# Calculated formation energy and volume per atom for crystals that contain lithium

The table below lists the formation energy and volume per atom of 10 crystals that contain lithium, calculated with PW91 in SIESTA. Keep in mind that the mean atomic mass comes straight from the formula, not from the calculations.

```
crystal	structure	formation energy (eV/atom)	mean atomic mass (u)	volume per atom (Å³)
Li2Sb2Se3S	Pm	-0.663	65.8	24.237
LiAg	CsCl type	-0.242	57.4	15.688
LiSbS2	P2_1/m	-0.722	48.2	21.883
Li2MgSb	P6_3/mmc	-0.351	40.0	22.853
Li2ZrNiO4	C2/m	-2.363	28.5	10.083
Li2GeO3	Cmc2_1	-1.938	22.4	11.173
LiMnPO4	Pnma	-2.217	22.4	11.014
Na5LiF6	P-3m1	-2.891	19.7	12.262
Li18Si7Ge	P3m1	-0.283	15.2	15.317
Li2SiO3	Cmc2_1	-2.528	15.0	10.157
```

As a rule, the volume per atom and the formation energy go up together here, though not in every case. It does not hold for Li2Sb2Se3S and LiAg. Here the crystal with the larger volume per atom, Li2Sb2Se3S (24.237 Å³ against 15.688 Å³), is also the one whose formation energy is lower (-0.663 eV/atom against -0.242 eV/atom).